For 11 aluminium-doped crystals, maximum gap near the Fermi level and substitution energy were computed. The method was r2SCAN, and the program was GPAW. The table shows the results.

| crystal | crystal structure | defect | max. gap near the Fermi level (eV) | substitution energy (eV) |
|---|---|---|---|---|
| Hf3SnO8 | Immm | Al-doped, cell of 24 atoms | 3.3 | 5.107 |
| ZnS | wurtzite | Al-doped, cell of 36 atoms | 2.8 | 1.423 |
| Si4SnC5 | Cm | Al-doped, cell of 30 atoms | 1.4 | 1.258 |
| CdTe | zinc blende | Al-doped, cell of 32 atoms | 1.1 | 1.213 |
| GaAgTe2 | I-42d | Al-doped, cell of 32 atoms | 0.8 | -0.362 |
| Sn4Se3S5 | R3m | Al-doped, cell of 24 atoms | 0.7 | -0.573 |
| CaHgGeSe3 | P-6 | Al-doped, cell of 36 atoms | 0.7 | -1.533 |
| SiGe | Cm | Al-doped, cell of 36 atoms | 0.6 | 0.550 |
| Cd4Te2SeS | R3m | Al-doped, cell of 32 atoms | 0.4 | 0.642 |
| Si3Sn | R3m | Al-doped, cell of 28 atoms | 0.2 | 0.067 |
| InN | wurtzite | Al-doped, cell of 36 atoms | 0.2 | -2.611 |

Crystals with a higher substitution energy mostly have a larger maximum gap near the Fermi level as well. Al-doped Cd4Te2SeS and Al-doped GaAgTe2 break the trend. The substitution energy is higher for Al-doped Cd4Te2SeS (0.642 eV) than for Al-doped GaAgTe2 (-0.362 eV). The maximum gap near the Fermi level is smaller for Al-doped Cd4Te2SeS (0.4 eV) than for Al-doped GaAgTe2 (0.8 eV). Al-doped Si3Sn and Al-doped CaHgGeSe3 form a further exception. Al-doped Si3Sn has the higher substitution energy (0.067 eV, with -1.533 eV for Al-doped CaHgGeSe3). Its maximum gap near the Fermi level is nevertheless smaller (0.2 eV, with 0.7 eV for Al-doped CaHgGeSe3).